Density of states near the Fermi level, mean nearest-neighbour distance and Fermi velocity for crystals that contain zirconium

This table collects calculated density of states near the Fermi level, mean nearest-neighbour distance and Fermi velocity for 8 crystals that contain zirconium, obtained with PBEsol as implemented in GPAW 26.7.0. The column of mean atomic mass derives from the chemical formula rather than from the calculations.

```
crystal   structure  DOS within 0.2 eV of the Fermi level (states/eV per atom)  mean nearest-neighbour distance (Å)  mean Fermi velocity (×10⁵ m/s)  mean atomic mass (u)
SrZrSb2        R-3m                                                      0.245                                 3.00                            6.01                105.59
Zr2AgPt      P4/mmm                                                      1.006                                 2.88                            3.80                121.35
ZrHfAlNi      F-43m                                                      1.677                                 2.80                            2.06                 88.85
ZrNbNi2          Pm                                                      1.087                                 2.55                            1.90                 75.38
ZrNbC2         R-3m                                                      0.315                                 2.26                            6.33                 52.04
ZrTiC2         P2/m                                                      0.264                                 2.18                            4.56                 40.78
ZrTiN2         R-3m                                                      0.386                                 2.17                            6.91                 41.78
Zr2CN           R3m                                                      0.389                                 2.14                            4.49                 52.12
```

At 3.00 Å, the mean nearest-neighbour distance of SrZrSb2 is the largest in the table, while Zr2CN has the smallest, 2.14 Å. Crystals with a higher mean atomic mass mostly have a larger mean nearest-neighbour distance as well. Compared with ZrTiC2, Zr2CN has the higher mean atomic mass (52.12 u against 40.78 u), but its mean nearest-neighbour distance, 2.14 Å, is smaller than the 2.18 Å of ZrTiC2.